### Data on mean nearest-neighbour distance and density for crystals that contain titanium

The table lists mean nearest-neighbour distance and density for 16 crystals that contain titanium, calculated with CHGNet 0.3.0 in the chgnet package.

| crystal | mean nearest-neighbour distance (Å) | density (g/cm³) |
|---|---|---|
| Ti2Ta2NbVC6 (Amm2) | 2.1532 | 8.7 |
| EuTiO3 (cubic perovskite) | 2.1315 | 6.7 |
| Ti4O5 (I4/m) | 2.0448 | 4.9 |
| ZrTiN2 (P4/mmm) | 2.2142 | 6.3 |
| Ti3VO6 (R3) | 1.9871 | 4.5 |
| TiNbV2O8 (Immm) | 1.9910 | 4.7 |
| TiTa2C3 (P-3m1) | 2.2124 | 11.3 |
| HfTi2Ta3N6 (Pmm2) | 2.1708 | 11.8 |
| KScTi2O6 (I-42m) | 2.0578 | 4.1 |
| HfTi3O8 (C2/m) | 1.9797 | 5.6 |
| TiBe3 (R-3m) | 2.2749 | 3.0 |
| TiNbO4 (Cmmm) | 2.0037 | 4.9 |
| TiNiSi (Pnma) | 2.4020 | 5.6 |
| BaCaTi2O6 (P4/mmm) | 2.1239 | 4.9 |
| Ti3SiC2 (P6_3/mmc) | 2.2143 | 4.5 |
| Ti5Al2C3 (R-3m) | 2.2595 | 4.2 |

No clear relation between density and mean nearest-neighbour distance is seen in this table. Across the table, the mean nearest-neighbour distance ranges from 1.9797 Å for HfTi3O8 to 2.4020 Å for TiNiSi.